For 8 crystals of space group P4/mmm that contain platinum, density of states near the Fermi level and net spin moment per atom were calculated with LDA, using SIESTA. The table gives the results. Before these calculations, all structures had been relaxed with PBE.

```
crystal	DOS within 0.2 eV of the Fermi level (states/eV per atom)	net moment per atom (μB)
MnNi6Pt	1.643	0.85
Co2Pt3Rh	1.439	0.77
FeNiPt2	1.193	1.03
Fe3Co2Pt	0.769	2.00
FePt	0.694	1.63
Fe2PdPt	0.685	1.64
FeHgPt2	0.641	0.90
Al2CoPt	0.485	0.16
```

1.643 states/eV per atom for MnNi6Pt is the highest density of states near the Fermi level listed. The lowest is 0.485 states/eV per atom, for Al2CoPt. Here the density of states near the Fermi level varies without a clear connection to the net spin moment per atom.